Crystals that contain aluminium: formation energy, density and mean nearest-neighbour distance

For 17 crystals that contain aluminium, the table gives the formation energy, density and mean nearest-neighbour distance that VASP 6.6.1 yields at the PBEsol level.

\begin{tabular}{lrrr}
\hline
crystal & formation energy (eV/atom) & density (g/cm³) & mean nearest-neighbour distance (Å) \\
\hline
TaAl (WC type) & -0.179 & 10.3 & 2.846 \\
Al4CuPt (I422) & -0.462 & 6.7 & 2.560 \\
TiAlO3 (P6\_3/mmc) & -2.832 & 4.0 & 1.945 \\
AlGaSe3 (R-3) & -0.611 & 5.3 & 2.515 \\
SrZrAl2O6 (Imm2) & -3.176 & 5.3 & 1.955 \\
Eu2Al3Ga (R-3m) & -0.500 & 6.1 & 2.950 \\
ScAlN2 (P-3m1) & -1.666 & 4.3 & 2.126 \\
Al2In3As5 (Imm2) & -0.284 & 5.0 & 2.512 \\
AlW2N3 (Immm) & -0.601 & 12.8 & 2.029 \\
Al2Ga3P4N (R3m) & -0.398 & 3.6 & 2.222 \\
Al3Cu2 (Immm) & -0.095 & 5.0 & 2.631 \\
AlGa5PN5 (P3m1) & -0.587 & 5.3 & 1.970 \\
Al3In3As4N2 (P3m1) & -0.144 & 5.0 & 2.285 \\
Y3Al4InO12 (R3) & -3.002 & 5.1 & 1.989 \\
Ti3NbAl4 (P4/mmm) & -0.399 & 4.5 & 2.793 \\
TaCr2AlSe6 (R3) & -0.575 & 6.7 & 2.497 \\
Al5Cu (I4/mcm) & -0.031 & 3.4 & 2.573 \\
\hline
\end{tabular}

The density ranges from 3.4 g/cm³ for Al5Cu to 12.8 g/cm³ for AlW2N3. We find no clear link between the density and the formation energy in this set. Compare Al3In3As4N2 and Y3Al4InO12: the density is almost equal (5.0 g/cm³, 5.1 g/cm³), whereas the formation energy differs clearly (−0.144 eV/atom, −3.002 eV/atom).

Such calculations cannot settle whether each crystal here can be made, and a few of them exist only on paper.